**Volume per atom and band gap of crystals that contain potassium**

Calculated volume per atom and band gap for 12 crystals that contain potassium follow. Method: r2SCAN, program: VASP 6.6.1.

```
crystal        structure  volume per atom (Å³)  band gap (eV)
KNaTa2O6              R3                  14.0            5.0
KYCdN2             P-4m2                  22.4            0.4
KNaTa2O6          P4/mmm                  12.5            2.7
K2SrNiN6O12         Fm-3                  12.9            1.9
K2HN                 R3m                  20.5            1.0
KSb2         cubic Laves                  32.3            0.0
KNaNiF4             I4mm                  13.8            3.4
KAg2BN2           I4/mmm                  15.1            0.0
CsKAu2            P4/mmm                  35.2            0.3
CsKHfH6O6             R3                  11.7            5.5
K2BaMgP2O8         P-3m1                  13.1            6.3
K2WBrCl5            I4mm                  26.9            0.0
```

In most pairs of crystals, the one with the larger band gap has the smaller volume per atom. The tendency does not hold for KNaTa2O6 (R3) and K2SrNiN6O12. Despite a larger band gap (5.0 eV against 1.9 eV), KNaTa2O6 (R3) has a larger volume per atom, 14.0 Å³ against 12.9 Å³.

Comparing KYCdN2 with KAg2BN2 gives a further exception. With 0.4 eV, the band gap of KYCdN2 is larger than the 0.0 eV of KAg2BN2, but the volume per atom of KYCdN2 is larger: 22.4 Å³ versus 15.1 Å³. CsKAu2 has the largest volume per atom, 35.2 Å³. CsKHfH6O6 has the smallest, 11.7 Å³. Averaged over the 5 crystals that contain oxygen, volume per atom is 12.8 Å³. Over the remaining crystals it is 23.7 Å³.